Band gap and lattice parameter a of crystals of space group P-43m that contain sulfur

This table covers 15 crystals of space group P-43m that contain sulfur. It shows the band gap and lattice parameter a of each. The values were computed with LDA, using CP2K.

| crystal | band gap (eV) | a (Å) |
|---|---|---|
| Hg4Se3S | 0.0 | 6.0198 |
| Hg4TeS3 | 0.0 | 5.9922 |
| Cu3AsS4 | 0.0 | 5.1936 |
| Hg4SeS3 | 0.0 | 5.8938 |
| Zn4SO3 | 0.4 | 4.7092 |
| Cd3HgS4 | 0.5 | 5.8079 |
| Cd4Se3S | 0.5 | 5.9790 |
| Cd4TeS3 | 0.5 | 5.9612 |
| Cd4SeS3 | 0.7 | 5.8599 |
| Zn4Se3S | 1.4 | 5.5186 |
| Zn4SeS3 | 1.8 | 5.3787 |
| K7NaS4 | 2.3 | 7.1193 |
| K5Na3S4 | 2.3 | 6.9463 |
| K3Na5S4 | 2.4 | 6.7416 |
| Mg3ZnS4 | 2.7 | 5.5570 |

Knowing the lattice parameter a does not help to predict the band gap for these crystals. The largest lattice parameter a belongs to K7NaS4, with 7.1193 Å. The smallest belongs to Zn4SO3, with 4.7092 Å. The series Zn4Se3S 5.5186 Å, Cd4Se3S 5.9790 Å, Hg4Se3S 6.0198 Å replaces one element by the next in its group. Each step raises the lattice parameter a. Zn4Se3S and Mg3ZnS4 have nearly the same lattice parameter a, 5.5186 Å and 5.5570 Å. Their band gap differs clearly, 1.4 eV against 2.7 eV.